Using the unnamed code at the r2SCAN0 level, we obtained the band gaps of 6 crystals that contain hafnium, as listed below. All calculations were performed on structures relaxed beforehand with PBE. Mean atomic masses were taken from the formulas and are not results of the calculations.

| crystal | structure | band gap (eV) | mean atomic mass (u) |
|---|---|---|---|
| BaSrHf2O6 | Cmmm | 6.326 | 68 |
| HfSiN2O | P2_1 | 5.897 | 50 |
| HfSO | P2_13 | 5.037 | 76 |
| BaSrHfTiO6 | Pmmm | 4.886 | 55 |
| Sr3HfTi2O9 | P4/mmm | 4.257 | 45 |
| HfGe5N8 | Pm | 3.900 | 47 |

With few exceptions, the band gap is larger where the mean atomic mass is higher. For HfSO and BaSrHf2O6, the trend does not hold: the mean atomic mass is 76 u for HfSO and 68 u for BaSrHf2O6, whereas the band gap is 5.037 eV and 6.326 eV, respectively, so the band gap of HfSO is smaller. The band gap ranges from 3.900 eV for HfGe5N8 to 6.326 eV for BaSrHf2O6.